## Crystals of three elements: density, shear modulus, minimum optical phonon frequency and mean nearest-neighbour distance

For 12 crystals of three elements, the density, shear modulus, minimum optical phonon frequency and mean nearest-neighbour distance were calculated with PET-OMAD-S using UPET, and the results are given below.

```
crystal       structure  density (g/cm³)  shear modulus (GPa)  min. optical phonon at Γ (cm⁻¹)  mean nearest-neighbour distance (Å)
Na3LiCl4          P-43m            1.685                    3                             54.4                                2.495
VSbTe4           Pmn2_1            7.032                   10                             18.5                                2.777
Ba5Br8Cl2          P4/n            4.541                   10                             37.6                                3.186
Li4SnO4            I4/m            3.491                   17                            113.5                                1.960
LiMgSb     half-Heusler            3.546                   25                            217.2                                2.855
AlCu2Ag             R3m            8.094                   25                             53.1                                2.527
CaNi2Ge2         I4/mmm            6.259                   38                             74.6                                2.492
TiNiSn     half-Heusler            7.399                   69                            225.7                                2.542
TiNiGe     half-Heusler            6.800                   83                            241.3                                2.422
HfTiSi4            Amm2            6.285                   94                            152.8                                2.523
NbMoSi4            Cmme            6.023                  130                            133.6                                2.618
Y3Sc4N7            C2/m            5.170                  136                            144.4                                2.274
```

A higher minimum optical phonon frequency generally went together with a higher shear modulus. LiMgSb and NbMoSi4 did not follow this tendency. LiMgSb had the higher minimum optical phonon frequency of the two (217.2 cm⁻¹ against 133.6 cm⁻¹), but its shear modulus of 25 GPa was lower than the 130 GPa of NbMoSi4. The highest shear modulus was found for Y3Sc4N7, at 136 GPa. The lowest shear modulus belonged to Na3LiCl4, at 3 GPa. Of the entries, 3 contain lithium. Their mean shear modulus was 15 GPa, compared with 66 GPa for the others.